Calculated band gaps of crystals that contain gallium

For 7 crystals that contain gallium, the band gaps were computed at the r2SCAN level with VASP 6.6.1. The results are collected in the table. No calculation is required for the mean atomic mass, which is determined by the formula.

| crystal | mean atomic mass (u) | band gap (eV) |
|---|---|---|
| GaAs (I-4m2) | 72.32 | 0.2 |
| GaN (I-4m2) | 41.87 | 2.0 |
| GaP (Cmcm) | 50.35 | 0.0 |
| GaSb3 (Cu3Au type) | 108.75 | 0.0 |
| GaP (I-4m2) | 50.35 | 1.6 |
| GaB2As3 (I-4m2) | 52.68 | 0.8 |
| LuGaAs2 (P4/mmm) | 98.63 | 0.0 |

In the series GaN 2.0 eV, GaP (I-4m2) 1.6 eV, GaAs 0.2 eV, a single element is replaced by the next one down its group, and the band gap falls at each step. Crystals with a larger band gap tend to have a lower mean atomic mass. Against this trend, the mean atomic mass of GaAs (72.32 u) is higher than that of GaP (Cmcm) (50.35 u), even though the band gap of GaAs (0.2 eV) is larger than that of GaP (Cmcm) (0.0 eV).